### Maximum atomic spin moment and maximum gap near the Fermi level in point defects in crystals that contain aluminium

Listed below are 7 point defects in crystals that contain aluminium with their maximum atomic spin moment and maximum gap near the Fermi level, as computed with RPBE in GPAW. The structures used here had been relaxed previously with a separate method, PBEsol.

| crystal | crystal structure | defect | max. spin moment of an atom (μB) | max. gap near the Fermi level (eV) |
|---|---|---|---|---|
| GaAlSb2 | P3m1 | Sb-on-Ga antisite (site 3 of 3), cell of 36 atoms | 0.0 | 0.24 |
| AlB3P4 | P-4m2 | P vacancy (next to 2 B), cell of 31 atoms | 0.0 | 0.62 |
| AlGaCu2O4 | P-3m1 | Al vacancy, cell of 31 atoms | 0.2 | 1.03 |
| YScAl4N6 | Cm | Ge-doped, cell of 36 atoms | 0.1 | 1.09 |
| AlInO3 | R3c | Pb-doped, cell of 40 atoms | 0.2 | 1.14 |
| Al2AsPO8 | I-4 | Al vacancy, cell of 23 atoms | 0.5 | 3.02 |
| AlH6ClO4 | C2/c | Se-doped, cell of 48 atoms | 0.4 | 3.76 |

The table shows a tendency for the maximum gap near the Fermi level to rise with the maximum atomic spin moment. Contrary to this tendency, the maximum gap near the Fermi level of the Al vacancy in AlGaCu2O4 (1.03 eV) is smaller than that of Ge-doped YScAl4N6 (1.09 eV), even though the maximum atomic spin moment of the Al vacancy in AlGaCu2O4 (0.2 μB) is larger than that of Ge-doped YScAl4N6 (0.1 μB).

The 4 crystals that contain oxygen have a mean maximum gap near the Fermi level of 2.24 eV, the others a mean of 0.65 eV. The maximum gap near the Fermi level is largest for Se-doped AlH6ClO4, at 3.76 eV, and smallest for the Sb-on-Ga antisite in GaAlSb2, at 0.24 eV.